In this section we look at 8 crystals that contain tin, whose density, volume per atom and Drude plasma energy were calculated with PBE in VASP 6.6.1 and are given in the table below. We should add that the mean atomic mass does not come from the calculations, since it is fixed by the chemical formula alone.

```
crystal,structure,density (g/cm³),mean atomic mass (u),volume per atom (Å³),Drude plasma energy (eV)
CuAuPd3Sn,P3m1,11.94,116.4,16.189,5.6
AuPd3SnBi,P3m1,12.32,140.7,18.962,5.8
CuSn,NiAs type,7.81,91.1,19.375,8.1
Sn2O,CdI2 type,7.06,84.5,19.856,7.5
NiAuSnSb,P3m1,10.04,124.0,20.515,5.9
AgSn2,R-3m,7.83,115.1,24.424,8.9
SnSb,rock salt,6.74,120.2,29.626,8.7
SnPb,P4/mmm,9.00,163.0,30.057,8.8
```

In most cases, a crystal with a higher Drude plasma energy also has a larger volume per atom, though this should be read as a tendency rather than a strict rule. Looking closely, CuSn and NiAuSnSb do not fit the pattern. The Drude plasma energy is 8.1 eV for CuSn and 5.9 eV for NiAuSnSb, while the volume per atom is 19.375 Å³ for CuSn and 20.515 Å³ for NiAuSnSb, so the volume per atom of CuSn is smaller.